The table holds calculated volume per atom and bulk modulus for 12 crystals of space group Pmm2. The method was PBEsol, and the program was VASP 6.6.1.

```
crystal       volume per atom (Å³)  bulk modulus (GPa)
HfTi2TaN4                   10.135               303.4
CaTi2PbO6                   12.559                66.2
NiPtMo2                     13.923               283.7
AlIn3N4                     14.076               148.4
InAg3                       17.806               102.2
Be3HgSe2S2                  17.977                78.0
Zn4TeSe2S                   22.881                63.3
In4SbP2N                    24.288                65.9
Ga2In2SbAs2P                26.090                59.1
Cd4TeSe3                    29.641                49.0
GaIn3Sb4                    33.069                44.5
CaCdAsI                     37.252                24.3
```

Sort the crystals by volume per atom. The bulk modulus then mostly falls. So a larger volume per atom tends to mean a lower bulk modulus. AlIn3N4 has a larger volume per atom than CaTi2PbO6 (14.076 Å³ against 12.559 Å³). Yet its bulk modulus is higher: 148.4 GPa against 66.2 GPa. CaCdAsI has the largest volume per atom in the table, 37.252 Å³. The smallest volume per atom belongs to HfTi2TaN4, with 10.135 Å³. Now group the crystals. Those that contain antimony number 3. Their volume per atom averages 27.816 Å³, against 19.583 Å³ for the others. NiPtMo2 and AlIn3N4 are almost alike in volume per atom, with 13.923 Å³ and 14.076 Å³. In bulk modulus they are clearly apart, with 283.7 GPa and 148.4 GPa.